# Crystals of space group Pmm2 that contain molybdenum: densities of states near the Fermi level

For 7 crystals of space group Pmm2 that contain molybdenum we calculated the densities of states near the Fermi level with PBE, using Quantum ESPRESSO 7.5, and the results are collected in the following table. We list the mean atomic mass for reference. It is worked out from the formula, not from the calculations.

| crystal | mean atomic mass (u) | DOS within 0.2 eV of the Fermi level (states/eV per atom) |
|---|---|---|
| TaMoCN | 75.7 | 0.12 |
| ZrHf2MoN4 | 75.0 | 0.35 |
| ZrCu6Mo | 71.1 | 0.43 |
| Ti2V3Mo3 | 67.1 | 1.22 |
| ZrMoS2 | 62.8 | 0.59 |
| CrNi6Mo | 62.5 | 1.07 |
| Nb3MoCN3 | 53.6 | 0.48 |

The mean atomic mass and the density of states near the Fermi level mostly move in opposite directions here. The tendency does not hold everywhere. Compare Ti2V3Mo3 and Nb3MoCN3: the mean atomic mass is 67.1 u for Ti2V3Mo3 and 53.6 u for Nb3MoCN3, while the density of states near the Fermi level is 1.22 states/eV per atom for Ti2V3Mo3 and 0.48 states/eV per atom for Nb3MoCN3, so the density of states near the Fermi level of Ti2V3Mo3 is higher. With mean atomic masses of 62.8 u and 62.5 u, ZrMoS2 and CrNi6Mo are nearly alike in this respect, yet the density of states near the Fermi level of ZrMoS2 is 0.59 states/eV per atom and that of CrNi6Mo is 1.07 states/eV per atom. Whether all of these crystals can be made is not something these calculations can answer, and some of them have so far only been described on paper.